# Calculated ionisation energy, mean nearest-neighbour distance, electron affinity and surface energy for films that contain oxygen

Below are the ionisation energy, mean nearest-neighbour distance, electron affinity and surface energy for 15 films that contain oxygen, calculated with PBEsol as implemented in Quantum ESPRESSO.

```
crystal         crystal structure    film  ionisation energy (eV)  mean nearest-neighbour distance (Å)  electron affinity (eV)  surface energy (J/m²)
ZrSiO4(110)              I4_1/amd   9.4 Å                     7.8                               1.7194                   3.538                  1.270
TiSiO4(100)                Pmn2_1   8.4 Å                     6.2                               1.7312                   3.983                  1.507
HfMoO5(010)                    Cm   5.7 Å                     6.9                               1.8217                   4.572                  0.389
CdAs2O6(11-20)              P-31m   7.3 Å                     7.7                               1.8441                   6.058                  1.137
Ga2O3(100)                   C2/m  11.9 Å                     7.1                               1.8688                   4.861                  0.605
ZrTiO4(110)                  C2/m   7.3 Å                     7.4                               1.8884                   3.997                  0.627
TaCrO4(010)                  Cmmm   6.6 Å                     5.0                               1.9168                   4.492                  0.617
Ta2O5(010)                   Pmmn  13.0 Å                     5.6                               1.9294                   4.709                  0.753
MoO2(001)                   Fd-3m   8.1 Å                     4.4                               1.9435                   4.285                  0.035
SnO2(001)                  rutile   4.8 Å                     6.3                               1.9710                   5.748                  2.152
HfO2(001)                I4_1/amd   5.2 Å                     5.9                               2.0493                   2.081                  1.357
ZnO(001)                rock salt   4.3 Å                     5.3                               2.1113                   4.441                  0.752
BaSrHf2O6(100)              I-42m  11.6 Å                     5.9                               2.1313                   2.156                  1.310
SnSO(001)                   P2_13   8.6 Å                     6.0                               2.1399                   5.323                  0.666
K2PdO2(010)                  Immm  10.5 Å                     2.0                               2.2271                   1.911                  0.562
```

Looking at the ionisation energy, the extremes are ZrSiO4(110) at 7.8 eV and K2PdO2(010) at 2.0 eV. On the whole, a larger mean nearest-neighbour distance goes along with a lower ionisation energy in this set. This does not hold for SnSO(001) and TaCrO4(010): the mean nearest-neighbour distance of SnSO(001) is larger (2.1399 Å compared with 1.9168 Å), but its ionisation energy is higher, 6.0 eV against 5.0 eV.